This table holds calculated values for 12 films with (001) faces. It gives their ionisation energy and minimum direct gap. MS2 in VASP was used. The structures come from an earlier relaxation with PBEsol.

```
crystal,crystal structure,film,ionisation energy (eV),minimum direct gap (eV)
Bi2Se3(001),Pnma,11.4 Å,5.5,1.4
MgZnO2(001),–,"11 Å, Zn at the surface",4.5,3.0
MgS(001),rock salt,10.4 Å,5.8,3.9
SiO2(001),–,"9 Å, O at the surface",8.3,4.0
PbSe(001),–,"9 Å, Pb at the surface",4.6,0.9
RbTcO4(001),I4_1/a,6.5 Å,7.6,3.9
WPbO4(001),I4_1/a,8.9 Å,7.1,3.2
HfTiO4(001),P2_1,10.1 Å,4.6,2.9
Ba2PbSe3(001),–,"9 Å, Ba at the surface",3.7,1.4
ZnO(001),rock salt,4.3 Å,5.3,2.4
LiF(001),–,"10 Å, Li at the surface",7.9,7.4
SnF2(001),P4_12_12,12.4 Å,5.8,4.1
```

The minimum direct gap ranges from 0.9 eV for PbSe(001) to 7.4 eV for LiF(001). The minimum direct gap and the ionisation energy tend to rise together. A larger minimum direct gap mostly goes with a higher ionisation energy. Compare MgZnO2(001) and Bi2Se3(001). MgZnO2(001) has a larger minimum direct gap, 3.0 eV against 1.4 eV. Yet its ionisation energy is lower, 4.5 eV against 5.5 eV. SnF2(001) and RbTcO4(001) are another exception. SnF2(001) has the larger minimum direct gap (4.1 eV against 3.9 eV), but its ionisation energy is lower: 5.8 eV against 7.6 eV. Split the table into the 3 crystals that contain selenium and the rest. The mean minimum direct gap is 1.2 eV for the first group and 3.9 eV for the second.